This table gives calculated work function, surface energy and mean nearest-neighbour distance for 10 films that contain nitrogen. The calculations used PBEsol and were run in Quantum ESPRESSO 7.5.

```
crystal          crystal structure    film  work function (eV)  surface energy (J/m²)  mean nearest-neighbour distance (Å)
YInN2(110)                  P4/mmm   4.8 Å                3.63                    0.9                                2.267
ZrTiN2(11-20)                 R-3m   9.3 Å                2.79                    2.8                                2.084
HfMoN2(11-20)                P-6m2   7.3 Å                4.10                    2.4                                2.098
YSc2In3N6(100)                C2/m   9.8 Å                4.38                    2.2                                2.166
WMo3N2(100)                   Imm2   6.3 Å                4.06                    2.4                                2.061
ScAlInN3(11-20)               P3m1   4.7 Å                4.39                    2.5                                2.084
Ba3NaN(11-20)             P6_3/mmc   8.3 Å                2.57                    0.3                                2.975
Hf4CN2(100)                  I-4m2  11.3 Å                3.15                    1.8                                2.204
TaN(10-10)                   P-62m   7.5 Å                4.38                    3.0                                2.074
ZrHf2Ti2N5(110)             I4/mmm   4.4 Å                2.80                    1.6                                2.127
```

In most cases, a crystal with a higher surface energy than another has the smaller mean nearest-neighbour distance of the two. Compared with WMo3N2(100), ZrTiN2(11-20) has a higher surface energy (2.8 J/m² versus 2.4 J/m²) but a larger mean nearest-neighbour distance (2.084 Å versus 2.061 Å), contrary to the general pattern. Values of the mean nearest-neighbour distance extend from 2.975 Å in the case of Ba3NaN(11-20) to 2.061 Å in the case of WMo3N2(100).